Properties of crystals of space group Fm-3m: Fermi velocity, density and formation energy

Calculations with PBEsol in VASP 6.6.1 supplied the Fermi velocity, density and formation energy shown below for 14 crystals of space group Fm-3m.

| crystal | mean Fermi velocity (×10⁵ m/s) | density (g/cm³) | formation energy (eV/atom) |
|---|---|---|---|
| CrNi3 | 1.98 | 8.9 | 0.12 |
| Ni3Au | 2.25 | 12.8 | 0.15 |
| Eu3Ga | 2.36 | 8.0 | -0.23 |
| EuAg3 | 2.53 | 9.5 | -0.14 |
| FeNi3 | 2.55 | 9.0 | 0.04 |
| GaOs3 | 2.86 | 18.8 | 0.46 |
| NbFe3 | 3.40 | 8.8 | -0.08 |
| Ca3Ga | 3.77 | 2.7 | -0.13 |
| PdPt3 | 4.65 | 19.1 | 0.08 |
| AlW3 | 4.65 | 15.6 | 0.16 |
| Li3Pt | 6.43 | 6.6 | -0.36 |
| Hg3Bi | 7.99 | 13.5 | 0.06 |
| InSn3 | 10.70 | 7.4 | 0.01 |
| Au3Si | 11.55 | 15.3 | 0.12 |

At one end of the range stands Au3Si, with a Fermi velocity of 11.55 ×10⁵ m/s. At the other stands CrNi3, with 1.98 ×10⁵ m/s. Across the table, the density does not follow the Fermi velocity in any evident way. The 3 crystals that contain nickel have a mean Fermi velocity of 2.26 ×10⁵ m/s, against 5.54 ×10⁵ m/s for the others.